**Transverse speed of sound, estimated Vickers hardness, Poisson's ratio and mean nearest-neighbour distance for a set of crystals that contain nitrogen**

This table covers 6 crystals that contain nitrogen. For each, it gives the transverse speed of sound, estimated Vickers hardness, Poisson's ratio and mean nearest-neighbour distance, calculated with PET-OMat-S in UPET 0.3.1.

```
crystal,transverse speed of sound (km/s),estimated Vickers hardness (GPa),Poisson's ratio,mean nearest-neighbour distance (Å)
AlGa2In5As2N6 (Imm2),2.786,7,0.2981,2.1052
Ga4In2As3N3 (Cm),2.675,6,0.2854,2.1594
Al3InN4 (P-43m),4.793,15,0.2543,1.9533
GeSn5N8 (R-3m),3.753,15,0.2438,2.1034
B6As2PN3 (P31m),5.264,18,0.2432,1.7218
Ge2SnN4 (R3m),4.281,18,0.2303,2.0019
```

Mean nearest-neighbour distance and transverse speed of sound put the crystals in opposite orders throughout. Ga4In2As3N3 has the largest mean nearest-neighbour distance, 2.1594 Å. B6As2PN3 has the smallest mean nearest-neighbour distance, 1.7218 Å.